We consider 7 films that contain oxygen. Their minimum direct gap and electron affinity were calculated with the unnamed plane-wave code at the PBE0 level and are listed below. Structural relaxation was carried out beforehand, with PBEsol.

```
crystal          crystal structure    film  minimum direct gap (eV)  electron affinity (eV)
MgGaInO4(11-20)                R3m   8.4 Å                      4.1                    3.23
Al2Ga2SiO8(001)               C2/m  22.4 Å                      4.2                    3.86
TiGeO4(010)                   Cmmm  16.1 Å                      3.4                    5.80
Ti2GeSnO8(010)                Immm   9.8 Å                      3.4                    5.62
TiO2(100)                     Pbcn  11.3 Å                      4.8                    4.50
KLaTi2O6(100)                I-42m  10.9 Å                      4.7                    2.86
Bi2SeO2(100)                I4/mmm   3.9 Å                      3.0                    2.80
```

No clear connection between the minimum direct gap and the electron affinity can be seen among these crystals. The minimum direct gap is largest for TiO2(100), at 4.8 eV, and smallest for Bi2SeO2(100), at 3.0 eV.